### A survey of crystals of two elements by calculated densities

The table below collects the calculated densities of 10 crystals of two elements, obtained with PBE in VASP. Only the mean atomic mass was not calculated, since it follows directly from the formula.

```
crystal	density (g/cm³)	mean atomic mass (u)
MnH2 (cubic Laves)	5.6	19
SiO2 (Pn-3m)	3.6	20
Si4S (P4/mmm)	2.7	29
RuB3 (Cu3Au type)	6.8	33
Zn3Al (Pm-3n)	5.8	56
Ga2P (Pnnm)	4.7	57
Zr2C (C2/m)	6.2	65
Sn3C (Fm-3m)	6.9	92
HgH (Cmce)	9.1	101
Pt3Ge5 (Pm-3m)	10.9	119
```

Between Si4S and Pt3Ge5 lies the full spread in density, from 2.7 g/cm³ to 10.9 g/cm³. Where the density is higher, the mean atomic mass is usually higher too. One exception is MnH2: its density is higher than that of Si4S (5.6 g/cm³ against 2.7 g/cm³), yet its mean atomic mass, 19 u, is lower than that of Si4S, 29 u. Compared with MnH2, Si4S has the heavier atoms, yet its volume per atom of 17.68 Å³, against 5.65 Å³, is enough to make it the less dense of the two. RuB3 and Ga2P likewise run against the tendency, since RuB3 combines a higher density (6.8 g/cm³ versus 4.7 g/cm³ for Ga2P) with a mean atomic mass of 33 u, which is lower than the 57 u found for Ga2P. A larger volume per atom explains why Ga2P is less dense than RuB3: its atoms take up 20.14 Å³, against 8.11 Å³, while their mean mass is the higher. Although RuB3 and Sn3C are almost alike in density, at 6.8 g/cm³ and 6.9 g/cm³, their mean atomic masses of 33 u and 92 u are clearly apart.

Calculations with PBE usually overestimate volumes slightly compared with measurement, so the densities are slightly too low.